Table of maximum shift of a host atom, density of states near the Fermi level, outward shift of the neighbours and defect formation energy for point defects in crystals that contain silicon

Below are the maximum shift of a host atom, density of states near the Fermi level, outward shift of the neighbours and defect formation energy of 14 point defects in crystals that contain silicon. None of these numbers are measured. They come from r2SCAN calculations done in the unnamed plane-wave code.

```
crystal      crystal structure                                                            defect  max. shift of a host atom (Å)  DOS within 0.4 eV of the Fermi level (states/eV per atom)  mean outward shift of neighbours (Å)  defect formation energy (eV)
Si2Ge3Sn                  P3m1                 Sn-on-Si antisite (site 2 of 2), cell of 24 atoms                            0.2                                                       0.05                                   0.1                          0.10
TiPd5Si                 P4/mmm                               Pd-on-Si antisite, cell of 28 atoms                            0.1                                                       0.31                                   0.1                          2.95
TaNb2SiC4                 P3m1                                      Ta vacancy, cell of 31 atoms                            0.1                                                       0.37                                   0.1                          4.02
ZrTi3Si4                    Pm                 Zr-on-Ti antisite (site 2 of 3), cell of 32 atoms                            0.1                                                       0.35                                   0.1                         -0.09
Nb3WSi8                   Immm                        Si vacancy (site 3 of 3), cell of 35 atoms                            0.1                                                       0.34                                   0.0                          3.01
Pt2SiGe                 P2_1/m                                      Si vacancy, cell of 31 atoms                            0.1                                                       0.24                                   0.0                          1.17
NiSi                      Pmmn                                      Si vacancy, cell of 31 atoms                            0.1                                                       0.21                                   0.0                          1.10
TiNb2MoSi8                C222  Si vacancy (next to 1 Mo, 3 Nb, 9 Si and 1 Ti), cell of 23 atoms                            0.2                                                       0.36                                   0.0                          1.71
BaSc4Si3                P4/mmm                                      Sc vacancy, cell of 31 atoms                            0.3                                                       0.68                                  -0.1                          1.96
AlSi2O6                   C222                                      Al vacancy, cell of 35 atoms                            0.1                                                       0.70                                  -0.1                         16.22
TaSi4C5                    R3m                         C vacancy (site 2 of 5), cell of 39 atoms                            0.2                                                       0.16                                  -0.1                          1.14
Ti3Co3SiGe2                P-6              Ge vacancy (next to 3 Co and 6 Ti), cell of 26 atoms                            0.3                                                       0.61                                  -0.2                          3.09
Si5Ge3SnC3                  Cm                        Ge vacancy (site 2 of 3), cell of 23 atoms                            2.2                                                       0.16                                  -0.6                          0.61
Si2Pb3C                  I-4m2                       Pb vacancy (next to 4 Si), cell of 29 atoms                            1.2                                                       0.23                                  -1.1                          0.20
```

The density of states near the Fermi level is highest for the Al vacancy in AlSi2O6, with 0.70 states/eV per atom, and lowest for the Sn-on-Si antisite in Si2Ge3Sn, with 0.05 states/eV per atom. If you compare densities of states near the Fermi level and defect formation energies, the crystals with the higher densities of states near the Fermi level mostly also have the higher defect formation energies. The Zr-on-Ti antisite in ZrTi3Si4 goes against this. Its density of states near the Fermi level is higher than that of the C vacancy in TaSi4C5 (0.35 states/eV per atom against 0.16 states/eV per atom), yet its defect formation energy is lower (-0.09 eV against 1.14 eV). The energies given are for neutral defects, taking the pure elements as the source and sink of atoms.